Calculated defect formation energy and maximum shift of a host atom for point defects in crystals that contain nitrogen

Using PET-OMat-S in UPET, the defect formation energy and maximum shift of a host atom were calculated for 13 point defects in crystals that contain nitrogen, and the results are tabulated below.

```
crystal     crystal structure                                                     defect  defect formation energy (eV)  max. shift of a host atom (Å)
Al2Ga3InN6               P3m1                 Ga vacancy (site 3 of 3), cell of 35 atoms                         6.900                          0.219
AlGaIn6N8                P3m1                           N interstitial, cell of 33 atoms                         3.395                          0.563
Zr3TiN2                  Amm2                 Zr vacancy (site 1 of 2), cell of 23 atoms                         3.282                          0.178
GaAlN2                   P3m1        N vacancy (next to 1 Al and 3 Ga), cell of 35 atoms                         3.122                          0.115
ZrHfCN                   P3m1                                N vacancy, cell of 35 atoms                         2.730                          0.127
Mg2SiGeN4                P2_1                        Ge-on-Si antisite, cell of 32 atoms                         2.443                          0.109
Hf2TaNbN4                P3m1                 Hf vacancy (site 2 of 2), cell of 31 atoms                         2.395                          0.065
Sc2GaInN4                Cmmm  N vacancy (next to 1 Ga, 1 In and 4 Sc), cell of 31 atoms                         2.315                          0.326
YSc3InN5                   Cm                          Li interstitial, cell of 31 atoms                         1.937                          0.323
ZrNbW2N4                 Pmm2                           H interstitial, cell of 33 atoms                         1.392                          0.087
CdGeAsN                  P3m1                           N interstitial, cell of 37 atoms                         1.332                          0.938
Al3In3P2N4               P3m1  In-on-Al antisite (next to 3 N and 1 P), cell of 36 atoms                         0.951                          0.256
SiGe5N8                    Cc          Si-on-Ge antisite (site 1 of 5), cell of 28 atoms                        -2.285                          0.110
```

Values of maximum shift of a host atom range from 0.065 Å for the Hf vacancy in Hf2TaNbN4 to 0.938 Å for the N interstitial in CdGeAsN. The maximum shift of a host atom does not follow the defect formation energy in any clear way here.

Energies are given for neutral defects, taking the pure elements as the source and sink of atoms.